## Density of states near the Fermi level and mean nearest-neighbour distance: crystals that contain silicon

Here are 15 crystals that contain silicon. The density of states near the Fermi level and mean nearest-neighbour distance in each row come from r2SCAN calculations run in the unnamed code.

```json
[
  {"crystal": "CaAl2Si2", "structure": "P-3m1", "DOS within 0.2 eV of the Fermi level (states/eV per atom)": 0.09, "mean nearest-neighbour distance (Å)": 2.61},
  {"crystal": "CaSiGe", "structure": "R3m", "DOS within 0.2 eV of the Fermi level (states/eV per atom)": 0.16, "mean nearest-neighbour distance (Å)": 2.68},
  {"crystal": "PdPtSiGe", "structure": "P2_1/m", "DOS within 0.2 eV of the Fermi level (states/eV per atom)": 0.27, "mean nearest-neighbour distance (Å)": 2.45},
  {"crystal": "ZrNiSi2", "structure": "Pmn2_1", "DOS within 0.2 eV of the Fermi level (states/eV per atom)": 0.28, "mean nearest-neighbour distance (Å)": 2.45},
  {"crystal": "ThCoSi3", "structure": "I4mm", "DOS within 0.2 eV of the Fermi level (states/eV per atom)": 0.31, "mean nearest-neighbour distance (Å)": 2.43},
  {"crystal": "CoAuSi2", "structure": "Pmn2_1", "DOS within 0.2 eV of the Fermi level (states/eV per atom)": 0.32, "mean nearest-neighbour distance (Å)": 2.33},
  {"crystal": "VSi2", "structure": "I4/mmm", "DOS within 0.2 eV of the Fermi level (states/eV per atom)": 0.38, "mean nearest-neighbour distance (Å)": 2.55},
  {"crystal": "TaSiC2", "structure": "P-6m2", "DOS within 0.2 eV of the Fermi level (states/eV per atom)": 0.39, "mean nearest-neighbour distance (Å)": 2.01},
  {"crystal": "ZrTaSi", "structure": "P4/nmm", "DOS within 0.2 eV of the Fermi level (states/eV per atom)": 0.40, "mean nearest-neighbour distance (Å)": 2.74},
  {"crystal": "YPd2Si2", "structure": "I4/mmm", "DOS within 0.2 eV of the Fermi level (states/eV per atom)": 0.45, "mean nearest-neighbour distance (Å)": 2.54},
  {"crystal": "Mg2SiPb", "structure": "P6_3/mmc", "DOS within 0.2 eV of the Fermi level (states/eV per atom)": 0.49, "mean nearest-neighbour distance (Å)": 2.94},
  {"crystal": "NbRu3Si2", "structure": "P4/mmm", "DOS within 0.2 eV of the Fermi level (states/eV per atom)": 0.51, "mean nearest-neighbour distance (Å)": 2.54},
  {"crystal": "YOs2Si2", "structure": "I4/mmm", "DOS within 0.2 eV of the Fermi level (states/eV per atom)": 0.54, "mean nearest-neighbour distance (Å)": 2.54},
  {"crystal": "HfCoNiSi2", "structure": "C2/m", "DOS within 0.2 eV of the Fermi level (states/eV per atom)": 0.62, "mean nearest-neighbour distance (Å)": 2.35},
  {"crystal": "PdIrRu2Si2", "structure": "P-6m2", "DOS within 0.2 eV of the Fermi level (states/eV per atom)": 0.80, "mean nearest-neighbour distance (Å)": 2.49}
]
```

The mean nearest-neighbour distance ranges from 2.01 Å for TaSiC2 up to 2.94 Å for Mg2SiPb. In this table the density of states near the Fermi level and the mean nearest-neighbour distance show no clear relation.